# Calculated ionisation energy, electron affinity and minimum direct gap for films that contain indium

Each row gives ionisation energy, electron affinity and minimum direct gap for one of 11 films that contain indium. The numbers were calculated with PBE+D3(BJ), using CP2K. Structure relaxation was done separately, with PBE.

| crystal | crystal structure | film | ionisation energy (eV) | electron affinity (eV) | minimum direct gap (eV) |
|---|---|---|---|---|---|
| GaInAsN(11-20) | P3m1 | 5.7 Å | 5.15 | 4.73 | 0.70 |
| Ga2InSb3(010) | Imm2 | 20.2 Å | 4.44 | 4.19 | 0.25 |
| GaInSbAs(11-20) | R3m | 8.8 Å | 4.65 | 3.91 | 0.74 |
| GaInO3(0001) | R-3 | 19.1 Å | 6.21 | 4.71 | 1.51 |
| In2AsP(11-20) | R3m | 6.4 Å | 5.06 | 4.44 | 0.91 |
| AlIn2As3(11-20) | P3m1 | 6.4 Å | 4.99 | 4.44 | 0.77 |
| In2BSb2P(11-20) | P3m1 | 8.4 Å | 4.53 | 4.18 | 0.68 |
| InAs(11-20) | wurtzite | 6.5 Å | 5.11 | 4.03 | 1.17 |
| GaIn2AsP2(010) | Imm2 | 8.3 Å | 5.03 | 4.08 | 0.94 |
| InP(110) | zinc blende | 8.4 Å | 5.26 | 4.04 | 1.22 |
| GaInN2(100) | Pmn2_1 | 8.5 Å | 5.48 | 4.74 | 0.74 |

The minimum direct gap ranges from 0.25 eV for Ga2InSb3(010) to 1.51 eV for GaInO3(0001). In this table, minimum direct gap and ionisation energy tend to rise together. The tendency does not hold for GaIn2AsP2(010) compared with GaInN2(100). GaIn2AsP2(010) has the larger minimum direct gap, 0.94 eV against 0.74 eV. Its ionisation energy of 5.03 eV is still lower than the 5.48 eV of GaInN2(100). AlIn2As3(11-20) and GaInAsN(11-20) are another exception. AlIn2As3(11-20) has the larger minimum direct gap, with 0.77 eV against 0.70 eV. Yet its ionisation energy is lower, with 4.99 eV against 5.15 eV. The 3 crystals that contain antimony have a mean minimum direct gap of 0.56 eV. The others average 0.99 eV.